Here we look at 6 crystals that contain copper. Their Drude plasma energy and net spin moment per atom were calculated in VASP with PBEsol, and the table below shows the results.

```
crystal                Drude plasma energy (eV)  net moment per atom (μB)
TiCoNiCu (P4mm)                           2.322                       0.0
Co2NiCu (I4/mmm)                          6.149                       0.9
CoCu (P4/mmm)                             6.521                       0.8
AlCoCu (half-Heusler)                     4.166                       0.0
Al3CoCu2 (P4/mmm)                         5.673                       0.1
AlCoCuRu (F-43m)                          5.174                       0.4
```

Of all the crystals here, CoCu has the highest Drude plasma energy (6.521 eV), while TiCoNiCu has the lowest (2.322 eV). On the whole, the net spin moment per atom rises along with the Drude plasma energy: where the Drude plasma energy is higher, the net spin moment per atom is usually larger too. Not every pair follows the trend. Compare CoCu and Co2NiCu: the Drude plasma energy is 6.521 eV for CoCu and 6.149 eV for Co2NiCu, while the net spin moment per atom is 0.8 μB and 0.9 μB, so here the net spin moment per atom is smaller for the crystal whose Drude plasma energy is higher.